### Calculated mean nearest-neighbour distance and density of crystals of three elements

Using GPAW 26.7.0 at the PBEsol level, we obtained the mean nearest-neighbour distance and density of 11 crystals of three elements, as listed below. From the formula alone, the mean atomic mass is fixed, so it is not a computed result.

```
crystal    structure  mean nearest-neighbour distance (Å)  mean atomic mass (u)  density (g/cm³)
Sc2Ti2Se7       C2/m                                 2.46                    67            4.220
NaYSe2          R-3m                                 2.88                    67            4.502
SnClF         P4/nmm                                 2.65                    58            5.062
YAlGe         I4_1md                                 2.64                    63            5.099
Ti2Al5W         Pmm2                                 2.70                    52            5.579
HfTi3O8         Pmmm                                 1.97                    38            5.687
LaRu4P12        Im-3                                 2.35                    54            5.853
WSnO5             Cc                                 1.87                    55            7.586
SrHfI2         P-3m1                                 3.08                   130            7.655
ZrMoC2        P4/mmm                                 2.23                    53            7.789
Pb3TeSe2       P-3m1                                 3.08                   151            8.414
```

Across the table, mean atomic mass and mean nearest-neighbour distance broadly rise together. One departure from this trend involves Sc2Ti2Se7 and Ti2Al5W: although the mean atomic mass of Sc2Ti2Se7 is higher (67 u versus 52 u), its mean nearest-neighbour distance, 2.46 Å, is smaller than that of Ti2Al5W, 2.70 Å.